## A table of maximum shift of a host atom and density of states near the Fermi level for point defects in crystals that contain molybdenum

We report the maximum shift of a host atom and density of states near the Fermi level of 10 point defects in crystals that contain molybdenum, calculated at the PBE+D3(BJ) level with GPAW 26.7.0.

| crystal | crystal structure | defect | max. shift of a host atom (Å) | DOS within 0.4 eV of the Fermi level (states/eV per atom) |
|---|---|---|---|---|
| Ta2WMoS8 | Pmm2 | Ta vacancy (site 2 of 2), cell of 23 atoms | 0.07 | 0.5 |
| NbW2MoS8 | P-6m2 | Nb interstitial, cell of 37 atoms | 1.43 | 0.4 |
| TaWMo2Se8 | Pmm2 | Se vacancy (site 1 of 4), cell of 23 atoms | 0.04 | 0.4 |
| VMoSe3S | P3m1 | Se vacancy (site 3 of 3), cell of 23 atoms | 0.06 | 0.4 |
| TiMoS4 | P-6m2 | Mo-on-Ti antisite, cell of 24 atoms | 0.02 | 0.3 |
| VMoSe2S2 | P-6m2 | H interstitial, cell of 25 atoms | 0.21 | 0.3 |
| NbWMo2S8 | Pmm2 | S vacancy (site 1 of 4), cell of 23 atoms | 0.05 | 0.3 |
| ZrMo3S8 | Pmm2 | Mo vacancy (site 2 of 3), cell of 23 atoms | 0.11 | 0.3 |
| VMoS4 | P-6m2 | H interstitial, cell of 25 atoms | 0.21 | 0.3 |
| TaMoS4 | P-6m2 | S vacancy (next to 3 Ta), cell of 23 atoms | 0.30 | 0.2 |

With 1.43 Å, the maximum shift of a host atom of the Nb interstitial in NbW2MoS8 is the largest in the set. At the other end, the Mo-on-Ti antisite in TiMoS4 has 0.02 Å. Across these crystals, density of states near the Fermi level does not follow maximum shift of a host atom in any evident way.